Below are the formation energy and volume per atom of 7 crystals that contain silver, obtained from PBEsol calculations in GPAW. The column of mean atomic mass is fixed by the composition and does not depend on the calculations.

| crystal | structure | formation energy (eV/atom) | volume per atom (Å³) | mean atomic mass (u) |
|---|---|---|---|---|
| InAgPb2 | P-6m2 | 0.11 | 27.2 | 159.27 |
| AgBi2 | I4/mmm | 0.10 | 25.8 | 175.28 |
| AgSiPb | P6_3/mmc | 0.44 | 20.9 | 114.38 |
| In3Ag4Au | P-6m2 | 0.04 | 19.6 | 121.61 |
| CuAg5Bi2 | Pm | 0.09 | 19.1 | 127.61 |
| Cu2AgSn | R3m | 0.06 | 15.5 | 88.42 |
| AgBiO2 | P4mm | -0.59 | 15.0 | 87.21 |

Crystals with a higher formation energy tend to have a larger volume per atom as well. The trend does not hold for AgSiPb relative to InAgPb2. The formation energy is higher for AgSiPb (0.44 eV/atom) than for InAgPb2 (0.11 eV/atom), while the volume per atom is smaller for AgSiPb (20.9 Å³) than for InAgPb2 (27.2 Å³).